**Calculated gap between filled and empty levels and substitution energy for beryllium-doped crystals**

The table lists gap between filled and empty levels and substitution energy for 6 beryllium-doped crystals, calculated at the r2SCAN+D3(BJ) level with the unnamed plane-wave code.

```
crystal,crystal structure,defect,gap between filled and empty levels (eV),substitution energy (eV)
SnSe2,CdI2 type,"Be-doped, cell of 27 atoms",0.0,2.301
Cu2ZnSnS4,I-42m,"Be-doped, cell of 32 atoms",0.4,-0.235
SnS2,P6_3mc,"Be-doped, cell of 24 atoms",1.4,0.635
SiO2,P4_2/mnm,"Be-doped, cell of 48 atoms",0.0,5.843
MgGeP2,I-42d,"Be-doped, cell of 40 atoms",1.7,0.848
SiC,P6_3mc,"Be-doped, cell of 48 atoms",0.0,3.969
```

The substitution energy tends to run against the gap between filled and empty levels: a larger gap between filled and empty levels usually comes with a lower substitution energy. The tendency does not hold for Be-doped MgGeP2 and Be-doped Cu2ZnSnS4. With a larger gap between filled and empty levels (1.7 eV against 0.4 eV), Be-doped MgGeP2 still has a higher substitution energy (0.848 eV against -0.235 eV). For the 3 crystals that contain tin, the mean substitution energy comes to 0.900 eV, while the other crystals give 3.553 eV. Only neutral defects are considered. The pure elements serve as the source and sink for added or removed atoms.